Crystals that contain tin: elastic constant C44, Young's modulus and mean nearest-neighbour distance

We calculate the elastic constant C44, Young's modulus and mean nearest-neighbour distance of 10 crystals that contain tin with rigid-ion Morse, using LAMMPS 22 Jul 2025, and collect the results in the table below.

```
crystal	C44 (GPa)	Young's modulus (GPa)	mean nearest-neighbour distance (Å)
SiGeSn2O8 (P-4m2)	34	60.54	1.706
Sr6SnO8 (Fm-3m)	35	104.33	2.322
Ba3Sn2O7 (I4/mmm)	41	150.57	2.236
MgZn3Si2Sn2O12 (R3)	42	177.93	1.893
Sr3TiSnO7 (I4mm)	57	172.88	2.134
CoSnO3 (R32)	75	190.77	2.031
Ba4Zr3SnO12 (P4/mmm)	86	255.42	2.256
TiSi2SnO8 (I-4m2)	89	226.30	1.672
Ba2TiSnO6 (P4/mmm)	112	227.60	2.173
GeSnO4 (P-42_1m)	140	351.08	1.931
```

Sr6SnO8 has the largest mean nearest-neighbour distance in the table (2.322 Å), and TiSi2SnO8 has the smallest mean nearest-neighbour distance (1.672 Å). The elastic constant C44 and the mean nearest-neighbour distance show no clear relation in this table.